### Worked example with films that contain titanium and their surface energy, mean nearest-neighbour distance and density of states near the Fermi level

Each row of the table below is one of 10 films that contain titanium. The columns give the surface energy, mean nearest-neighbour distance and density of states near the Fermi level, which we calculated with PBE in VASP.

```
crystal        crystal structure    film  surface energy (J/m²)  mean nearest-neighbour distance (Å)  DOS within 0.2 eV of the Fermi level (states/eV per atom)
TiIrO4(010)                 Cmmm   9.8 Å                  0.836                                1.946                                                        0.5
ZrTi2N3(010)                Immm   8.8 Å                  1.265                                2.096                                                        0.5
ZrTi5N6(100)                C2/m   6.5 Å                  1.451                                2.101                                                        0.4
TiWSi4(110)                 F222   6.1 Å                  2.349                                2.449                                                        0.6
TiPdSi2(010)              Pmc2_1  14.4 Å                  1.294                                2.451                                                        0.6
TiCu(110)                 P4/nmm   8.8 Å                  1.794                                2.562                                                        0.8
TiTa2Si6(001)               C222  13.2 Å                  2.379                                2.578                                                        0.6
TiNb(100)                   Cmmm   4.9 Å                  1.875                                2.738                                                        1.5
TiTa(110)              CsCl type   6.9 Å                  1.950                                2.740                                                        1.7
TiAl(110)                 P4/mmm  12.0 Å                  1.626                                2.796                                                        0.9
```

When we sorted the crystals by mean nearest-neighbour distance, the density of states near the Fermi level mostly rose along with it: where the mean nearest-neighbour distance was larger, the density of states near the Fermi level was usually higher too. The trend did not hold for every pair. ZrTi5N6(100) had the larger mean nearest-neighbour distance (2.101 Å against 1.946 Å), yet its density of states near the Fermi level (0.4 states/eV per atom) was lower than that of TiIrO4(010) (0.5 states/eV per atom). The mean nearest-neighbour distance was largest for TiAl(110) at 2.796 Å and smallest for TiIrO4(010) at 1.946 Å.